Below we give the formation energy and density for 10 crystals of space group P6_3/mmc, as calculated with revPBE in GPAW 26.7.0.

```
crystal  formation energy (eV/atom)  density (g/cm³)
GaMo2                         0.104              9.3
Ti2Ga                        -0.382              5.5
Li2Ga                        -0.189              2.7
BeCuAs                        0.173              5.5
BeInAs                       -0.003              5.1
BeAgAs                        0.080              6.1
NaBeAs                       -0.401              3.0
LiBeAs                       -0.447              3.1
ZrAs                         -1.155              6.6
TaC                          -0.480             12.0
```

TaC has the highest density in the table (12.0 g/cm³), and Li2Ga has the lowest density (2.7 g/cm³). The density and the formation energy show no clear relation in this table. For the 5 entries that contain beryllium, the average density comes to 4.6 g/cm³, while the remaining entries average 7.2 g/cm³.